For 8 crystals that contain scandium, the band gaps were calculated with WC using SIESTA 5.4.2. The results are collected in the following table. Structural relaxation had been performed separately, with PBEsol, before the values reported here were computed. Mean atomic masses are also listed. They follow from the formula of each crystal rather than from the calculations.

| crystal | band gap (eV) | mean atomic mass (u) |
|---|---|---|
| La2ScIn9 (P-3m1) | 0.0 | 113 |
| La2ScFeO6 (Pm) | 0.0 | 47 |
| La2ScAlO6 (P4/mmm) | 2.9 | 45 |
| YScAl2In2N6 (Pm) | 1.5 | 42 |
| SrSc2ZrO6 (P4/mmm) | 1.3 | 36 |
| Sc3AlGa2N6 (Cm) | 2.7 | 32 |
| Sc3AlGaBN6 (Cm) | 1.9 | 27 |
| ScAl3N4 (P3m1) | 3.0 | 23 |

Separating out the 5 crystals that contain aluminium gives a mean band gap of 2.4 eV for this subset and 0.4 eV for the others. The band gap and the mean atomic mass show a broad tendency to run in opposite directions. Crystals with a larger band gap mostly have a lower mean atomic mass. Against this tendency, La2ScAlO6 has a larger band gap than SrSc2ZrO6 (2.9 eV and 1.3 eV) but a higher mean atomic mass (45 u and 36 u).